Point defects in crystals that contain bismuth compared by substitution energy and distance to the site's neighbours

We calculated the substitution energy and distance to the site's neighbours of 12 point defects in crystals that contain bismuth with PET-MAD-S 1.6, using UPET 0.3.1, and collected the results in the table below.

```
crystal     crystal structure                             defect  substitution energy (eV)  mean distance to neighbours (Å)
Li2NbBiO6                  R3         Mo-doped, cell of 40 atoms                     −5.73                           1.9489
ZnSiBiAs                  R3m          S-doped, cell of 28 atoms                     −0.40                           2.4445
Nb6BiSb                  Pm-3         Sn-doped, cell of 32 atoms                      0.49                           2.9795
CaHgBi           half-Heusler         Zn-doped, cell of 24 atoms                      0.10                           3.0199
SrAg4BiSb                 R3m         Cd-doped, cell of 28 atoms                      0.04                           3.2040
La2Bi                  I4/mmm         Hf-doped, cell of 30 atoms                      2.49                           3.2094
ScBi2SbTe6                  –  Pb-doped, sheet, cell of 20 atoms                     −0.32                           3.2250
CsBi2             cubic Laves         Cd-doped, cell of 24 atoms                      0.19                           3.3004
Bi                       R-3m         Sn-doped, cell of 32 atoms                      0.28                           3.3041
Au2Bi             cubic Laves         Ge-doped, cell of 24 atoms                      0.88                           3.3055
NaBi                   P4/mmm         Ge-doped, cell of 32 atoms                      0.69                           3.4038
BaSrBi6                P4/mmm         Lu-doped, cell of 32 atoms                      1.16                           3.4173
```

The distance to the site's neighbours is largest for Lu-doped BaSrBi6 (3.4173 Å) and smallest for Mo-doped Li2NbBiO6 (1.9489 Å). Broadly speaking, the crystals whose substitution energy is higher are also the ones whose distance to the site's neighbours is larger. The trend does not hold for Sn-doped Nb6BiSb and Pb-doped ScBi2SbTe6. The substitution energy is 0.49 eV for Sn-doped Nb6BiSb and −0.32 eV for Pb-doped ScBi2SbTe6, while the distance to the site's neighbours is 2.9795 Å for Sn-doped Nb6BiSb, which is smaller than the 3.2250 Å of Pb-doped ScBi2SbTe6.

These are neutral defects, and the energies refer to exchange of atoms with the pure elements.